Crystals of space group P6_3/mmc: density of states near the Fermi level and density

For 10 crystals of space group P6_3/mmc, the table gives the density of states near the Fermi level and density as calculated with PBEsol in GPAW.

| crystal | DOS within 0.2 eV of the Fermi level (states/eV per atom) | density (g/cm³) |
|---|---|---|
| Co3W | 0.738 | 13.358 |
| NiRuGe | 0.836 | 10.092 |
| RuMoN2 | 0.714 | 9.626 |
| Co2Ge | 1.045 | 9.437 |
| NbN | 0.613 | 8.419 |
| CuSn3 | 0.575 | 7.394 |
| Nb2BS | 0.342 | 6.899 |
| MgNb2 | 0.731 | 6.529 |
| BaZrTe3 | 0.408 | 6.189 |
| LiC | 0.455 | 1.395 |

The density of states near the Fermi level ranges from 0.342 states/eV per atom for Nb2BS to 1.045 states/eV per atom for Co2Ge. Most crystals that have a higher density also show a higher density of states near the Fermi level. One departure is seen for Co3W, whose density of 13.358 g/cm³ is higher than the 9.437 g/cm³ of Co2Ge, while its density of states near the Fermi level of 0.738 states/eV per atom is lower than the 1.045 states/eV per atom of Co2Ge.